The mean nearest-neighbour distance, elastic constant C11, elastic constant C13 and elastic constant C44 of 14 crystals that contain tantalum were computed in UPET at the PET-OMAD-S level and are listed here.

```
crystal            mean nearest-neighbour distance (Å)  C11 (GPa)  C13 (GPa)  C44 (GPa)
TaNbV2O10 (P4)                                  1.7322     204.79       44.7       37.1
TaSi3Ge3C (P3m1)                                2.2235     170.05       52.4       35.7
TaWMo2Si8 (I-4m2)                               2.6118     406.18      101.0      158.7
HfTaNb2C2 (P3m1)                                2.1950     345.06      106.5       47.4
TaNbCN (P4/mmm)                                 2.2017     509.64      136.7      107.4
Ta6Si2B (P-62m)                                 2.5367     343.96      140.1      121.3
Ta2VN3 (P-6)                                    2.0480     484.93      144.5      189.9
Ta2NbV3C6 (P-6)                                 2.0158     382.63      145.2      108.2
Ta2NbN3 (P-6)                                   2.0772     467.03      151.8      194.3
Ta5NbN6 (P-6)                                   2.0788     483.53      153.5      200.9
Ta3Si5C8 (P-4)                                  1.9365     292.42      153.9       96.4
TaVN (P3m1)                                     2.0536     409.45      183.3       71.8
Ta5W4Mo (P4/mmm)                                2.7730     310.11      188.3       56.3
HfTiTaN3 (P3m1)                                 2.1665     445.07      230.7      196.5
```

At 2.7730 Å, the mean nearest-neighbour distance of Ta5W4Mo is the largest in the set, and at 1.7322 Å, that of TaNbV2O10 is the smallest. The mean nearest-neighbour distance does not follow the elastic constant C13 in any clear way here. Whether every one of these crystals can be made is not settled by such calculations. Some are known only on paper.